Work function and density of states near the Fermi level across films with (110) faces

Below are 17 films with (110) faces. For each one, the table shows the work function and density of states near the Fermi level that come out of our PBE calculations in CP2K. Before these calculations, we relax the crystal structures with a different method, LDA.

| crystal | crystal structure | film | work function (eV) | DOS within 0.2 eV of the Fermi level (states/eV per atom) |
|---|---|---|---|---|
| Cd3CuO4(110) | – | 14 Å, Cu at the surface | 5.5 | 0.30 |
| CuPt(110) | P4mm | 5.8 Å | 5.3 | 0.91 |
| AlIr(110) | CsCl type | 4.2 Å | 5.1 | 0.78 |
| NiPtSi2(110) | P4mm | 4.6 Å | 5.0 | 0.24 |
| MnIr(110) | P4/mmm | 3.7 Å | 5.0 | 1.45 |
| MnCrGe2(110) | Heusler | 4.1 Å | 4.8 | 0.60 |
| NbNiSi(110) | half-Heusler | 3.9 Å | 4.4 | 1.22 |
| MoSiGe(110) | I4mm | 4.6 Å | 4.4 | 0.70 |
| TiTaSi4(110) | F222 | 8.2 Å | 4.3 | 0.51 |
| TiWSi4(110) | F222 | 4.0 Å | 4.3 | 0.58 |
| W2Mo(110) | Cmme | 6.4 Å | 4.3 | 0.98 |
| Hf2Cu(110) | I4/mmm | 11.0 Å | 4.0 | 0.90 |
| LuPtBi(110) | half-Heusler | 11.5 Å | 3.7 | 0.18 |
| TaNbWC3(110) | I4mm | 4.4 Å | 3.7 | 0.41 |
| HfC(110) | rock salt | 19.4 Å | 3.5 | 0.25 |
| HfTi2(110) | C2/m | 5.7 Å | 3.3 | 1.21 |
| SrMgScCd(110) | P4mm | 7.8 Å | 3.0 | 1.20 |

Of all these crystals, LuPtBi(110) shows the lowest density of states near the Fermi level at 0.18 states/eV per atom, while MnIr(110) reaches 1.45 states/eV per atom, the highest density of states near the Fermi level here. Work function goes up and down with no clear relation to density of states near the Fermi level in these crystals. The density of states near the Fermi level doesn't separate CuPt(110) from Hf2Cu(110) (0.91 states/eV per atom against 0.90 states/eV per atom), but the work function does: 5.3 eV against 4.0 eV. Group the 3 crystals that contain platinum together, and their mean density of states near the Fermi level comes to 0.44 states/eV per atom. The rest come to 0.79 states/eV per atom.